Calculated maximum atomic spin moment, density of states near the Fermi level and maximum shift of a host atom of cobalt vacancies in crystals that contain cobalt

The table lists the maximum atomic spin moment, density of states near the Fermi level and maximum shift of a host atom of 8 cobalt vacancies in crystals that contain cobalt. All values were calculated with PBEsol in Quantum ESPRESSO.

| crystal | crystal structure | defect | max. spin moment of an atom (μB) | DOS within 0.4 eV of the Fermi level (states/eV per atom) | max. shift of a host atom (Å) |
|---|---|---|---|---|---|
| MnCoNi6 | P4/mmm | Co vacancy, cell of 31 atoms | 3.12 | 1.169 | 0.02 |
| CoPt | P4/mmm | Co vacancy, cell of 31 atoms | 2.04 | 1.139 | 0.03 |
| CoNi | R-3m | Co vacancy, cell of 31 atoms | 1.78 | 1.174 | 0.03 |
| FeCo2Ni | I-4m2 | Co vacancy (site 1 of 2), cell of 31 atoms | 2.66 | 0.984 | 0.05 |
| Al3CoNiIr | P4mm | Co vacancy, cell of 23 atoms | 0.18 | 0.406 | 0.07 |
| VAlFeCo | F-43m | Co vacancy, cell of 31 atoms | 0.58 | 0.803 | 0.09 |
| AlCo | R-3m | Co vacancy, cell of 31 atoms | 0.80 | 0.875 | 0.10 |
| CoO | R-3m | Co vacancy, cell of 27 atoms | 2.32 | 0.865 | 0.19 |

There is a trend. A larger maximum shift of a host atom tends to go with a lower density of states near the Fermi level. The trend has exceptions. One is the Co vacancy in AlCo. Its maximum shift of a host atom is 0.10 Å, above the 0.07 Å of the Co vacancy in Al3CoNiIr. But its density of states near the Fermi level, 0.875 states/eV per atom, is higher than the 0.406 states/eV per atom of the Co vacancy in Al3CoNiIr. Split the table in two. The 4 crystals that contain nickel have a mean maximum shift of a host atom of 0.04 Å. The rest have 0.10 Å. Of all the crystals, the Co vacancy in CoO has the largest maximum shift of a host atom. It is 0.19 Å. At the other end stands the Co vacancy in MnCoNi6, with 0.02 Å.